# Effective electron mass and ionisation energy across sheets that contain bismuth

Below are calculated values of the effective electron mass and ionisation energy for 10 sheets that contain bismuth. The method throughout was PBE, run in GPAW 26.7.0.

\begin{tabular}{lrr}
\hline
crystal & electron mass (mₑ) & ionisation energy (eV) \\
\hline
Bi5SbS9 & 0.160 & 6.188 \\
Bi2TeSe2 & 0.096 & 5.938 \\
Bi4Te3Se3 & 0.101 & 5.637 \\
Bi3Sb3Se8S & 0.125 & 5.628 \\
Bi5SbTe9 & 0.094 & 5.329 \\
GeBi2Te4 & 0.105 & 5.197 \\
BiSb3Te4Se2 & 0.099 & 5.136 \\
Ga2BiSbTe6 & 0.205 & 5.133 \\
Bi2Sb4Te9 & 0.096 & 5.120 \\
MnBi2Te2Se2 & 0.109 & 5.078 \\
\hline
\end{tabular}

Sorting by effective electron mass does not bring the ionisation energy into any recognisable order here.